Results for crystals that contain strontium: formation energy and mean nearest-neighbour distance

Listed are 14 crystals that contain strontium with their formation energy and mean nearest-neighbour distance, as calculated in Quantum ESPRESSO 7.5 with PBE. The mean atomic mass needed no calculation beyond the formula.

```
crystal,formation energy (eV/atom),mean atomic mass (u),mean nearest-neighbour distance (Å)
K2Ba3SrCa2 (R3m),0.12,82.25,4.20
SrCo2SeC (I4mm),-0.26,59.29,2.26
SrSi2 (I4_1/amd),-0.37,47.93,2.62
Sr2FeH6 (Fm-3m),-0.52,26.35,1.84
Rb2Sr8Si3S5 (Fmm2),-0.97,62.03,2.86
SrCu3Ru4O12 (Im-3),-1.06,43.73,1.99
SrMgO4 (I422),-1.42,29.32,1.83
SrGeO3 (P6_3mc),-2.13,41.65,2.05
BaSrLiReO6 (F-43m),-2.34,51.41,2.11
Sr4RuMoO8 (Cmmm),-2.36,48.25,2.12
SrAl2SnO6 (R32),-2.40,35.63,1.98
Sr2TiSnO6 (P4/mcc),-2.66,43.78,2.12
SrTi2PbO6 (Amm2),-2.72,48.65,1.99
BaSrHf2O6 (P4_2/mcm),-3.32,67.79,2.22
```

The mean nearest-neighbour distance ranged from 1.83 Å for SrMgO4 to 4.20 Å for K2Ba3SrCa2. In most pairs of crystals, the one with the higher mean atomic mass also had the larger mean nearest-neighbour distance. The comparison of BaSrLiReO6 with SrSi2 ran the other way. With 51.41 u against 47.93 u, BaSrLiReO6 had the higher mean atomic mass, yet its mean nearest-neighbour distance of 2.11 Å was smaller than the 2.62 Å of SrSi2.